Calculated density and volume per atom of crystals that contain oxygen

Listed here are 14 crystals that contain oxygen together with their density and volume per atom, as calculated in UPET at the PET-MAD-S 1.6 level. Unlike the other columns, the mean atomic mass is fixed by the formula and was not calculated.

| crystal | structure | density (g/cm³) | volume per atom (Å³) | mean atomic mass (u) |
|---|---|---|---|---|
| HfSiO4 | P6_3mc | 3.27 | 22.90 | 45.10 |
| CsCuO2 | Cmcm | 4.36 | 21.75 | 57.11 |
| LaTaO4 | I-4m2 | 6.57 | 16.16 | 63.98 |
| KAlMo2O8 | P-3m1 | 3.40 | 15.72 | 32.16 |
| Sb2O3 | P4_2/mcm | 6.58 | 14.72 | 58.30 |
| BaSrZrSnO6 | F-43m | 6.23 | 14.16 | 53.09 |
| KZr2BiO6 | Fm-3m | 6.19 | 14.12 | 52.65 |
| SiSbAsO7 | P6_3 | 4.06 | 13.76 | 33.68 |
| ZrTi2Pb3O9 | Cm | 7.88 | 13.39 | 63.50 |
| TiSnPb2O6 | Fm-3m | 8.74 | 12.86 | 67.70 |
| BaSrTi2O6 | P4/mmm | 5.61 | 12.33 | 41.67 |
| Hf3GeO8 | Pmmm | 8.64 | 11.79 | 61.34 |
| LiTaNbAgO6 | R3 | 6.99 | 11.52 | 48.47 |
| TaVO5 | P-1 | 6.65 | 11.12 | 44.56 |

The volume per atom ranges from 11.12 Å³ for TaVO5 to 22.90 Å³ for HfSiO4. On the whole, the volume per atom tends to be smaller where the density is higher. LaTaO4 does not follow this pattern: its density is higher than that of SiSbAsO7 (6.57 g/cm³ against 4.06 g/cm³), yet its volume per atom is larger (16.16 Å³ against 13.76 Å³). Heavier atoms on average, 63.98 u against 33.68 u, explain why LaTaO4 is denser than SiSbAsO7 although its volume per atom is larger. Density being mean atomic mass divided by volume per atom, the mass wins out here. The density of LaTaO4, 6.57 g/cm³, is close to that of TaVO5, 6.65 g/cm³. Their volume per atom, however, is quite different, at 16.16 Å³ and 11.12 Å³.

These calculations say nothing about whether every crystal listed can be made, and some of them exist only on paper.